Listed below are 16 crystals that contain calcium together with their minimum optical phonon frequency and birefringence. Each value is the result of a PBE calculation performed in VASP.

| crystal | structure | min. optical phonon at Γ (cm⁻¹) | birefringence, extraordinary less ordinary index |
|---|---|---|---|
| CaHfO3 | cubic perovskite | −152.29 | 0.00 |
| SrCaTi2O6 | P4/mmm | −139.00 | 0.00 |
| RbKCa2F6 | Fm-3m | −75.80 | 0.00 |
| CaTi2PbO6 | I4mm | −51.42 | −0.11 |
| KCaF3 | cubic perovskite | −36.48 | 0.00 |
| Ba2CaMoO6 | I4/m | 28.03 | 0.01 |
| CaTiO3 | R3m | 38.35 | −0.10 |
| Ca2ZrHfO6 | P4mm | 40.11 | −0.04 |
| CaMgF4 | P4/mmm | 42.89 | 0.01 |
| K2CaC2O6 | R-3m | 53.01 | −0.18 |
| CaPtF6 | R-3 | 87.72 | 0.03 |
| CaPbF4 | P4/mmm | 94.76 | −0.02 |
| SrCa2F6 | I4/mmm | 96.87 | 0.00 |
| CaMoO4 | I4_1/a | 110.66 | 0.00 |
| CaClF | P4/nmm | 123.33 | −0.03 |
| CaSb2O6 | P-31m | 136.87 | −0.20 |

Sorting the crystals by birefringence does not bring out any consistent trend in the minimum optical phonon frequency. At the two ends of the range in minimum optical phonon frequency are CaHfO3, with −152.29 cm⁻¹, and CaSb2O6, with 136.87 cm⁻¹. A negative value among the phonon frequencies stands for an imaginary frequency. It follows that the structure is unstable in the form in which it was calculated.